Point defects in crystals that contain sulfur: distance to the site's neighbours, maximum gap near the Fermi level and change in volume per atom

The distance to the site's neighbours, maximum gap near the Fermi level and change in volume per atom below were calculated for 15 point defects in crystals that contain sulfur with PBEsol, using VASP 6.6.1.

```
crystal      crystal structure                                           defect  mean distance to neighbours (Å)  max. gap near the Fermi level (eV)  change in volume (%)
NaLuS2                    R-3m                       Sr-doped, cell of 28 atoms                             2.87                               2.293                  2.34
ZnS                       Imm2  25% P, +0.75% biaxial strain in the (110) plane                             2.30                               1.939                 -0.09
MgZnSeS                   P3m1                       Cl-doped, cell of 36 atoms                             2.60                               1.848                  1.21
BaPbS2                    R-3m                       As-doped, cell of 28 atoms                             3.09                               1.382                  0.40
Na6S5O                      P3                       Li-doped, cell of 36 atoms                             1.92                               0.979                 -1.25
Zn3SeS2                     Cm                                         12.5% Sb                             2.55                               0.879                  3.09
AgGaS2                   I-42d                        O-doped, cell of 32 atoms                             2.17                               0.812                 -2.66
Mg2ZnCdS2O2                 Pm                                            25% N                             2.02                               0.708                  0.68
Cd4SeS3                   P3m1                       Cu-doped, cell of 32 atoms                             2.32                               0.693                 -2.34
ZnCd3Se2S2                 R3m                                         12.5% Cl                             2.74                               0.587                  1.95
Ga2CdS4                 spinel                                         12.5% Sb                             2.59                               0.555                  1.41
Zn2SeS                  P6_3mc                                            25% P                             2.35                               0.546                  0.07
GaAgSeS                    P-4                       Hg-doped, cell of 32 atoms                             2.52                               0.477                  1.60
Cs2MnS2                   Ibam                                          12.5% P                             2.33                               0.300                  0.19
Zn2Cd2SeS3                  Pm                                         16.7% Sb                             2.60                               0.241                  4.56
```

The maximum gap near the Fermi level says little about the change in volume per atom in this set of crystals. Sr-doped NaLuS2 has the largest maximum gap near the Fermi level in the table, 2.293 eV, and Zn2Cd2SeS3 with 16.7% Sb the smallest maximum gap near the Fermi level, 0.241 eV.